### Calculated densities of states near the Fermi level for crystals that contain zirconium

The table lists the densities of states near the Fermi level of 12 crystals that contain zirconium, calculated with PBE in GPAW. The mean atomic mass in the table is not a calculated result but follows directly from the formula.

```
crystal    structure  mean atomic mass (u)  DOS within 0.2 eV of the Fermi level (states/eV per atom)
Sr3Mg2Zr3      P-4m2                  73.1                                                       1.30
Zr4CuHg       P4/mmm                 104.8                                                       0.85
Y2Zr3Al3        Amm2                  66.6                                                       0.85
Zr3Si2        P4/mbm                  66.0                                                       0.77
ZrZnP          P-62m                  62.5                                                       0.57
Zr3Ta3Pb4       Amm2                 164.5                                                       0.55
ZrHfSi2         Pmmm                  81.5                                                       0.48
Zr2BC           R-3m                  51.3                                                       0.43
ZrHfW4         F-43m                 167.5                                                       0.43
ZrMoS5            Pm                  49.6                                                       0.39
ZrSnSe4        P-4m2                  87.6                                                       0.21
Zr3HfC4         C2/m                  62.5                                                       0.15
```

The density of states near the Fermi level of Sr3Mg2Zr3, 1.30 states/eV per atom, is the highest value in the table, and that of Zr3HfC4, 0.15 states/eV per atom, is the lowest. For these crystals, knowing the mean atomic mass says little about the density of states near the Fermi level. Taking the 3 crystals that contain hafnium separately, their mean density of states near the Fermi level is 0.35 states/eV per atom, compared with 0.66 states/eV per atom for the remaining crystals.